Point defects in crystals that contain carbon: substitution energy, change in volume per atom and distance to the site's neighbours from calculations

The table below lists 8 point defects in crystals that contain carbon with their substitution energy, change in volume per atom and distance to the site's neighbours. All of these values come from PBEsol calculations run in GPAW.

```
crystal  crystal structure                                                               defect  substitution energy (eV)  change in volume (%)  mean distance to neighbours (Å)
LiC6                P6/mmm   Cu-doped, −3% biaxial strain in the (0001) plane, cell of 42 atoms                       2.7                  10.2                             2.65
Si2GeC                 R3m                                           As-doped, cell of 32 atoms                      -0.4                   6.2                             2.42
ZnGeCS          I2_12_12_1                                            I-doped, cell of 32 atoms                       2.1                   3.0                             2.70
Hf6C5                 C2/m                                            P-doped, cell of 33 atoms                       0.5                   2.4                             2.44
ZrC              rock salt                                            Y-doped, cell of 32 atoms                       1.8                   1.2                             2.40
ZrSiC2                 R3m  B-doped, +3.6% biaxial strain in the (0001) plane, cell of 28 atoms                       2.2                   0.8                             1.97
SiC                   Imm2    Al-doped, −3% biaxial strain in the (110) plane, cell of 32 atoms                       2.0                   0.7                             1.95
Zr3NbC4               R-3m                                           Hf-doped, cell of 32 atoms                      -0.1                  -0.2                             2.31
```

As a rough pattern, crystals with a larger distance to the site's neighbours also tend to have a larger change in volume per atom, though not every pair follows it. I-doped ZnGeCS and Cu-doped LiC6 go against the trend. I-doped ZnGeCS has the larger distance to the site's neighbours of the two (2.70 Å versus 2.65 Å), but its change in volume per atom of 3.0 % is smaller than the 10.2 % we get for Cu-doped LiC6. The 3 crystals that contain zirconium have a mean change in volume per atom of 0.6 %. For the rest, the mean is 4.5 %. Each defect is neutral, and its energy is given for atoms exchanged with the pure elements.